# Computed mean nearest-neighbour distance and formation energy: crystals of space group P2/m

We calculated the mean nearest-neighbour distance and formation energy for 10 crystals of space group P2/m and collected the results in the table below. The method was AM05, and the program was SIESTA. Unlike the other columns, the mean atomic mass needed no calculation. We worked it out from the formula. These results did not show whether each of the crystals can be made in practice, and some of them exist only on paper.

| crystal | mean atomic mass (u) | mean nearest-neighbour distance (Å) | formation energy (eV/atom) |
|---|---|---|---|
| TaMo3 | 117.2 | 2.73 | -0.098 |
| Mn3NiF8 | 31.3 | 2.04 | -2.192 |
| HfTi2NbN4 | 52.9 | 2.14 | -1.887 |
| AgW3 | 164.8 | 2.66 | 0.511 |
| HfTi2TaN4 | 63.9 | 2.15 | -1.872 |
| HfNbW2O8 | 63.9 | 1.99 | -2.390 |
| PdPtSe4 | 102.9 | 2.53 | -0.278 |
| TaPt2WTe8 | 148.0 | 2.72 | -0.051 |
| Mn3CuF8 | 31.7 | 2.02 | -2.185 |
| TaVSe5 | 89.5 | 2.44 | -0.297 |

When we sorted the crystals by formation energy, the mean nearest-neighbour distance mostly rose along with it: where the formation energy was higher, the mean nearest-neighbour distance was usually larger too. The trend did not hold for every pair. AgW3 had the higher formation energy (0.511 eV/atom against -0.098 eV/atom), yet its mean nearest-neighbour distance (2.66 Å) was smaller than that of TaMo3 (2.73 Å).